The values in this table were calculated, not taken from elsewhere: density and volume per atom for 10 crystals of three elements, from GFN1-xTB runs in tblite. The mean atomic mass was not a result of the calculations but followed from the formula.

```
crystal,structure,mean atomic mass (u),density (g/cm³),volume per atom (Å³)
Ag2IBr,C2/m,105.64,6.483,27.06
TiNbPd14,Cmmm,101.92,10.913,15.51
In5As4P,I-4m2,90.48,5.406,27.79
Ag2BrCl,Fd-3m,82.77,5.875,23.39
Si3GeSn2,Cm,65.72,4.284,25.47
AlGa2As3,Cm,65.20,4.668,23.19
Ga4As3N,P-43m,64.71,5.150,20.86
Co3PtSi4,R3,60.53,7.999,12.57
Co4Si3Ge,P2_1,49.08,7.028,11.60
MgGa2O4,spinel,32.54,4.898,11.03
```

The smallest volume per atom belonged to MgGa2O4 (11.03 Å³) and the largest volume per atom to In5As4P (27.79 Å³). Crystals with a larger volume per atom mostly had a higher mean atomic mass as well.

Si3GeSn2 and TiNbPd14 did not fit this. The volume per atom of Si3GeSn2 was larger (25.47 Å³ against 15.51 Å³), but its mean atomic mass was lower, 65.72 u against 101.92 u. For the 3 crystals that contain arsenic, the volume per atom averaged 23.95 Å³, compared with 18.09 Å³ for the remaining ones.